## Elastic constant C13 and elastic constant C44 of crystals of space group I-42m that contain lead

Calculation setup: PET-MAD-S 1.6, code UPET. The table gives elastic constant C13 and elastic constant C44 for 6 crystals of space group I-42m that contain lead.

| crystal | C13 (GPa) | C44 (GPa) |
|---|---|---|
| Si7Pb | 54.09 | 55.7 |
| Cu2HgPbS4 | 57.48 | 28.7 |
| BeAg2PbS4 | 49.02 | 26.0 |
| Cu2HgPbTe4 | 39.49 | 13.8 |
| Li2HgPbTe4 | 21.74 | 12.6 |
| Na2SrPbS4 | 19.07 | 8.2 |

Sorting by elastic constant C44 roughly sorts by elastic constant C13 as well, with a higher elastic constant C44 usually meaning a higher elastic constant C13. Si7Pb goes against this: its elastic constant C44 is higher than that of Cu2HgPbS4 (55.7 GPa against 28.7 GPa), yet its elastic constant C13 is lower (54.09 GPa against 57.48 GPa). The elastic constant C44 of Si7Pb is the highest in the set (55.7 GPa), and that of Na2SrPbS4 is the lowest (8.2 GPa).